Calculated density of states near the Fermi level, mean nearest-neighbour distance and surface energy for a set of films that contain iridium

Gathered in the table are 10 films that contain iridium, together with their density of states near the Fermi level, mean nearest-neighbour distance and surface energy as calculated with Quantum ESPRESSO 7.5 using PBE.

```
crystal         crystal structure    film  DOS within 0.2 eV of the Fermi level (states/eV per atom)  mean nearest-neighbour distance (Å)  surface energy (J/m²)
PtIrGe2(010)               Pmc2_1   6.3 Å                                                       0.42                               2.4330                   1.64
IrRu(11-20)               WC type   6.8 Å                                                       1.50                               2.6018                   3.23
Al3Ir(11-20)             P6_3/mmc  10.7 Å                                                       0.24                               2.5076                   1.20
CoNiIrSi6(100)               I4mm   3.9 Å                                                       0.43                               2.3200                   1.36
NbIr3(111)             Cu3Au type   4.5 Å                                                       1.26                               2.6131                   2.46
PdIr2(100)                 I4/mmm   4.1 Å                                                       1.85                               2.5826                   2.43
LaIrSi3(100)                 I4mm   4.3 Å                                                       0.66                               2.5433                   1.30
IrO2(001)                  rutile   8.0 Å                                                       0.88                               1.9382                   2.43
PtIrO4(100)                  Cmmm   6.4 Å                                                       0.60                               1.9917                   0.74
In4AuIr(11-20)               R-3m   9.2 Å                                                       0.56                               2.7414                   0.74
```

In most of these crystals a higher surface energy is matched by a higher density of states near the Fermi level, although this holds as a tendency rather than a rule. A counterexample is provided by PtIrGe2(010), whose surface energy is higher than that of PtIrO4(100) (1.64 J/m² against 0.74 J/m²) while its density of states near the Fermi level is lower (0.42 states/eV per atom against 0.60 states/eV per atom). The density of states near the Fermi level spans the range from 0.24 states/eV per atom for Al3Ir(11-20) to 1.85 states/eV per atom for PdIr2(100).